Computed band gaps across crystals that contain bismuth

Here we look at 6 crystals that contain bismuth. Their band gaps were calculated in VASP with r2SCAN+rVV10, and the table below shows the results. Before these calculations, all structures were relaxed with a different method, rev-vdW-DF2. The column with the mean atomic mass is derived from the formula and does not come from the calculations.

```
crystal     structure  mean atomic mass (u)  band gap (eV)
GaBi2SbTe6         Cm                   138           0.00
Ga2BiI          P-6m2                   119           0.00
Bi2TeO2           R3m                   116           0.43
AgBiS2           P3m1                    95           1.46
AgBiSCl2         Cmcm                    84           1.34
AlBiO3           P4mm                    57           2.30
```

There is a general tendency in the table for the band gap to decrease as the mean atomic mass increases. You can see an exception in AgBiS2 and AgBiSCl2: AgBiS2 has the higher mean atomic mass of the two, 95 u compared with 84 u, and still its band gap (1.46 eV) is larger than that of AgBiSCl2 (1.34 eV).